### Films with (110) faces: calculated ionisation energy, band gap and surface energy

The following values of ionisation energy, band gap and surface energy were obtained from PBE calculations in GPAW with local orbitals for 10 films with (110) faces.

| crystal | crystal structure | film | ionisation energy (eV) | band gap (eV) | surface energy (J/m²) |
|---|---|---|---|---|---|
| ScPO4(110) | I4_1/amd | 9.4 Å | 7.738 | 3.9 | 0.79 |
| GaSb(110) | zinc blende | 6.6 Å | 4.457 | 0.2 | 0.49 |
| MgSnAs2(110) | I-42d | 8.7 Å | 5.102 | 0.9 | 0.57 |
| ZnSnSb2(110) | I-42d | 9.0 Å | 4.423 | 0.2 | 0.49 |
| PbSe(110) | rock salt | 8.8 Å | 4.505 | 1.1 | 0.34 |
| LiI(110) | rock salt | 6.4 Å | 5.206 | 3.1 | 0.29 |
| In2Se3(110) | Imm2 | 3.9 Å | 5.476 | 1.8 | 0.30 |
| LiCuH2(110) | I-42d | 9.0 Å | 4.028 | 1.7 | 0.69 |
| SiO2(110) | I-4 | 18.8 Å | 7.834 | 4.2 | 1.58 |
| CdS(110) | zinc blende | 16.7 Å | 6.037 | 1.4 | 0.43 |

In most cases, the crystals with a larger band gap are also those with a higher ionisation energy. One exception concerns LiCuH2(110) and MgSnAs2(110). The band gap is larger for LiCuH2(110) (1.7 eV) than for MgSnAs2(110) (0.9 eV), while the ionisation energy of LiCuH2(110), at 4.028 eV, is lower than that of MgSnAs2(110), at 5.102 eV.

Similarly, LiI(110) and CdS(110) do not conform. The band gap of LiI(110), 3.1 eV, is larger than the 1.4 eV of CdS(110). Even so, the ionisation energy of LiI(110) (5.206 eV) is lower than that of CdS(110) (6.037 eV). Among these crystals, the ionisation energy of SiO2(110) is the highest, at 7.834 eV. That of LiCuH2(110) is the lowest, at 4.028 eV.